# Calculated maximum atomic spin moment, density and volume per atom of crystals that contain iron

For 16 crystals that contain iron, the maximum atomic spin moment, density and volume per atom given here were obtained from PBE calculations carried out with SIESTA. The column of mean atomic masses is taken from the formulas and does not come from the calculations.

| crystal | structure | max. spin moment of an atom (μB) | density (g/cm³) | volume per atom (Å³) | mean atomic mass (u) |
|---|---|---|---|---|---|
| MnFeO3 | R3c | 3.85 | 5.239 | 10.1 | 32 |
| CdFeO2 | Pmmm | 3.55 | 6.874 | 12.1 | 50 |
| FePt3 | Cu3Au type | 3.35 | 17.803 | 14.9 | 160 |
| FeIr3 | Cu3Au type | 2.90 | 18.712 | 14.0 | 158 |
| Fe2CoPd | Cmmm | 2.86 | 9.051 | 12.7 | 69 |
| Fe4Co3Ni | P4/mmm | 2.85 | 8.183 | 11.6 | 57 |
| Ca2VFeO6 | P4/mmm | 2.84 | 4.303 | 10.9 | 28 |
| FeAgSO | R3m | 2.68 | 6.414 | 13.7 | 53 |
| Fe2CoNi | Cmmm | 2.68 | 8.366 | 11.4 | 57 |
| FeCoNi2 | P4mm | 2.68 | 8.714 | 11.1 | 58 |
| MnFe3Co2 | P-3m1 | 2.68 | 8.057 | 11.7 | 57 |
| FeNi | WC type | 2.57 | 8.389 | 11.3 | 57 |
| FeNiN | P4/mmm | 2.35 | 7.250 | 9.8 | 43 |
| FeIr2Sn3 | Cmmm | 2.33 | 11.005 | 20.0 | 133 |
| MnFe2 | Fmmm | 2.27 | 8.173 | 11.3 | 56 |
| AlFe | CsCl type | 0.78 | 5.776 | 11.9 | 41 |

The maximum atomic spin moment ranges from 0.78 μB for AlFe up to 3.85 μB for MnFeO3. The values give no clear sign that the volume per atom depends on the maximum atomic spin moment here.

With PBE, calculated volumes are usually a little too large, so the densities are a little too low.